The table lists longitudinal speed of sound, Young's modulus and net spin moment per atom for 8 crystals that contain oxygen. We compute all values with r2SCAN in the unnamed plane-wave code.

```
crystal           structure  longitudinal speed of sound (km/s)  Young's modulus (GPa)  net moment per atom (μB)
VO2                fluorite                                8.77                    264                      0.33
TiNiO3                  R-3                                7.96                    238                      0.40
GdScO3                 Pnma                                6.67                    228                      1.40
Ba2AlOsO6             Fm-3m                                6.32                    255                      0.30
Ba2GaOsO6             Fm-3m                                5.99                    230                      0.30
MnHgO3     cubic perovskite                                5.81                    231                      0.61
GdGaO3                  R3c                                5.65                    204                      1.40
AlFeAu2O4              R-3m                                5.21                    167                      0.62
```

The table shows the longitudinal speed of sound mostly following the Young's modulus: higher Young's modulus, higher longitudinal speed of sound. Compare MnHgO3 with GdScO3: the Young's modulus of MnHgO3 is higher (231 GPa against 228 GPa), and still its longitudinal speed of sound is lower, at 5.81 km/s against 6.67 km/s.